### Crystals that contain gold and their calculated products of resistivity and mean free path

The following table gives calculated values of products of resistivity and mean free path for 7 crystals that contain gold. The calculations were carried out in SIESTA 5.4.2 at the LDA level. The mean atomic mass in the table is not a result of the calculations but follows directly from the chemical formula.

| crystal | structure | resistivity × mean free path (×10⁻¹⁶ Ω m²) | mean atomic mass (u) |
|---|---|---|---|
| ZnAu | CsCl type | 8.014 | 131 |
| MgAu | CsCl type | 8.635 | 111 |
| In2CuAu | P-3m1 | 8.265 | 123 |
| AuRh | P4/mmm | 4.587 | 150 |
| AuPd | P4/mmm | 8.919 | 152 |
| AgAu | P4/mmm | 8.915 | 152 |
| CuAuSn2 | P-3m1 | 9.529 | 124 |

No evident connection between the mean atomic mass and the product of resistivity and mean free path can be read from the table. Within the table, CuAuSn2 has the largest product of resistivity and mean free path, at 9.529 ×10⁻¹⁶ Ω m², while AuRh has the smallest, at 4.587 ×10⁻¹⁶ Ω m².